**Films that contain nickel compared by mean nearest-neighbour distance, surface energy, density of states near the Fermi level and work function**

This table holds calculated values of mean nearest-neighbour distance, surface energy, density of states near the Fermi level and work function for 9 films that contain nickel. The calculations used r2SCAN and were run in the unnamed code.

```
crystal            crystal structure    film  mean nearest-neighbour distance (Å)  surface energy (J/m²)  DOS within 0.2 eV of the Fermi level (states/eV per atom)  work function (eV)
NiCuAgSn(010)                 P2_1/m   4.3 Å                                 2.55                  0.962                                                        0.6                4.37
Al5Co2NiIr2(110)                P2/m  10.6 Å                                 2.43                  2.753                                                        0.5                4.43
Ni3Sn(10-10)                P6_3/mmc  13.6 Å                                 2.50                  1.464                                                        0.9                4.48
Al6NiCuPt2(11-20)               P3m1   6.2 Å                                 2.47                  1.554                                                        0.4                4.77
Al4CoNiRu2(100)               I4/mmm   6.2 Å                                 2.48                  2.247                                                        0.6                4.88
Ni2PtRu3(100)                   Pmma   5.6 Å                                 2.52                  2.637                                                        1.5                4.90
ZnBe6Ni(11-20)                  R-3m   3.7 Å                                 2.17                  1.743                                                        0.3                4.96
NiPdGe2(010)                  P2_1/m   3.5 Å                                 2.40                  1.149                                                        0.6                5.03
NiSi2(311)                  fluorite   9.8 Å                                 2.29                  1.463                                                        0.3                5.06
```

The mean nearest-neighbour distance and the work function tend to move in opposite directions. Where the mean nearest-neighbour distance is larger, the work function is mostly smaller. Ni2PtRu3(100) and Al5Co2NiIr2(110) go against this tendency. Ni2PtRu3(100) has the larger mean nearest-neighbour distance (2.52 Å against 2.43 Å), yet its work function, 4.90 eV, is larger than that of Al5Co2NiIr2(110), 4.43 eV. The work function is largest for NiSi2(311) at 5.06 eV and smallest for NiCuAgSn(010) at 4.37 eV.